Calculated layer spacing and energy above the bulk for sheets that contain selenium

This memo covers 7 sheets that contain selenium. For each one the table gives the layer spacing and energy above the bulk, calculated with PBE+D3 in GPAW.

| crystal | form | layer spacing (Å) | energy above the bulk (J/m²) |
|---|---|---|---|
| Sb2TeSe2 | 2 layers | 9.67 | 0.350 |
| InSe | 3 layers | 8.39 | 0.287 |
| GaInSeS | 4 layers | 8.07 | 0.295 |
| Ga2SeS | 2 layers | 7.77 | 0.290 |
| SnSe2 | 2 layers | 6.22 | 0.318 |
| SnSeS | 4 layers | 6.10 | 0.316 |
| GeSeS | 3 layers | 6.04 | 0.330 |

The layer spacing ranges from 6.04 Å for GeSeS to 9.67 Å for Sb2TeSe2. Knowing the layer spacing of a crystal in this set tells me little about its energy above the bulk.